**Crystals of three elements: minimum direct gaps**

The following table reports calculated minimum direct gaps for 12 crystals of three elements. The calculations were made with r2SCAN, and the unnamed code was used throughout. These calculations start from structures that had been relaxed with PBE. It should be understood that the mean atomic mass follows from the formula and is not a calculated result.

\begin{tabular}{lrrr}
\hline
crystal & structure & minimum direct gap (eV) & mean atomic mass (u) \\
\hline
Li7TaO6 & R3 & 5.11 & 23.3 \\
SrHfO3 & I4/mcm & 4.69 & 62.8 \\
LiNbO3 & R3c & 4.00 & 29.6 \\
ScBiO3 & R3c & 3.61 & 60.4 \\
KSbO3 & R-3 & 3.39 & 41.8 \\
V2Tl4O7 & P-3m1 & 2.86 & 79.3 \\
AuSbO2 & R-3m & 1.82 & 87.7 \\
Li6BiSb & P-6m2 & 1.79 & 46.5 \\
Zr3HfS8 & I-42m & 1.46 & 59.1 \\
ZrSi4C5 & R3m & 1.30 & 26.4 \\
ZnHgS2 & Cm & 0.84 & 82.5 \\
ZrSnS4 & Imma & 0.63 & 56.4 \\
\hline
\end{tabular}

The values of minimum direct gap lie between 0.63 eV, found for ZrSnS4, and 5.11 eV, found for Li7TaO6. The values of the mean atomic mass and those of the minimum direct gap vary independently of one another, as far as this table shows. Of the crystals listed, 7 contain oxygen. Their mean minimum direct gap is 3.64 eV, compared with 1.20 eV for the others.